**Calculated formation energy, band gap and mean nearest-neighbour distance of crystals that contain lead**

This table summarises the formation energy, band gap and mean nearest-neighbour distance of 11 crystals that contain lead. Each value comes from a rev-vdW-DF2 calculation run in VASP.

| crystal | formation energy (eV/atom) | band gap (eV) | mean nearest-neighbour distance (Å) |
|---|---|---|---|
| Zr2Pb2Se5S (Pm) | -0.994 | 0.000 | 2.702 |
| ZrPbSe3 (R3m) | -0.949 | 0.000 | 2.743 |
| In2Pb3S6 (P3m1) | -0.464 | 0.000 | 2.665 |
| HfSnPbC (R3m) | 0.209 | 0.000 | 2.355 |
| Si3SnPbC3 (R3m) | -0.017 | 0.000 | 2.064 |
| Pb2SeS (Pmn2_1) | -0.608 | 0.330 | 2.987 |
| NiPbCl4 (C2/m) | -0.942 | 0.970 | 2.501 |
| SnPb2I6 (P3m1) | -0.901 | 1.919 | 3.234 |
| MgPb3O4 (I4mm) | -1.521 | 2.140 | 2.135 |
| PbBr2 (CdI2 type) | -1.137 | 2.317 | 3.058 |
| ZrPbBr6 (P312) | -1.482 | 2.551 | 2.693 |

For the 3 entries that contain sulfur, the mean band gap comes to 0.110 eV. For all other entries it is 1.237 eV. Crystals with a higher formation energy generally have a smaller band gap, although the trend is not without exceptions. The tendency does not hold for Pb2SeS and Zr2Pb2Se5S. The formation energy is -0.608 eV/atom for Pb2SeS and -0.994 eV/atom for Zr2Pb2Se5S, while the band gap is 0.330 eV and 0.000 eV respectively, so the band gap of Pb2SeS is larger. SnPb2I6 and ZrPbSe3 provide a further counter-example. The formation energy is higher for SnPb2I6 than for ZrPbSe3, at -0.901 eV/atom and -0.949 eV/atom respectively, whereas the band gap of SnPb2I6 (1.919 eV) is larger than that of ZrPbSe3 (0.000 eV).